**Crystals of space group I4/mmm that contain phosphorus, Poisson's ratio, elastic constant C11, lattice parameter a and density**

Calculated Poisson's ratio, elastic constant C11, lattice parameter a and density for 16 crystals of space group I4/mmm that contain phosphorus (PBEsol, VASP).

| crystal | Poisson's ratio | C11 (GPa) | a (Å) | density (g/cm³) |
|---|---|---|---|---|
| BaBe2P2 | 0.212 | 163 | 3.7130 | 4.14 |
| LiNi2P2 | 0.344 | 215 | 3.7283 | 4.90 |
| SrFe2P2 | 0.230 | 241 | 3.7793 | 5.47 |
| LaFe2P2 | 0.240 | 303 | 3.7854 | 6.79 |
| LiCu2P2 | 0.327 | 169 | 3.8409 | 4.67 |
| KRh2P2 | 0.239 | 165 | 3.8792 | 5.24 |
| BaRh2P2 | 0.267 | 191 | 3.9050 | 7.02 |
| SrRh2P2 | 0.303 | 200 | 3.9083 | 6.62 |
| BaIr2P2 | 0.283 | 248 | 3.9404 | 9.98 |
| LaNi2P2 | 0.244 | 268 | 3.9609 | 7.09 |
| BaZn2P2 | 0.267 | 143 | 3.9768 | 5.31 |
| YRu2P2 | 0.251 | 350 | 4.0083 | 7.69 |
| LaRu2P2 | 0.247 | 310 | 4.0161 | 7.85 |
| SrRu2P2 | 0.240 | 251 | 4.0189 | 6.57 |
| SrPd2P2 | 0.294 | 188 | 4.2044 | 7.01 |
| Ca4P2O | 0.215 | 149 | 4.4584 | 2.67 |

Sorting by Poisson's ratio does not put the density in any recognisable order.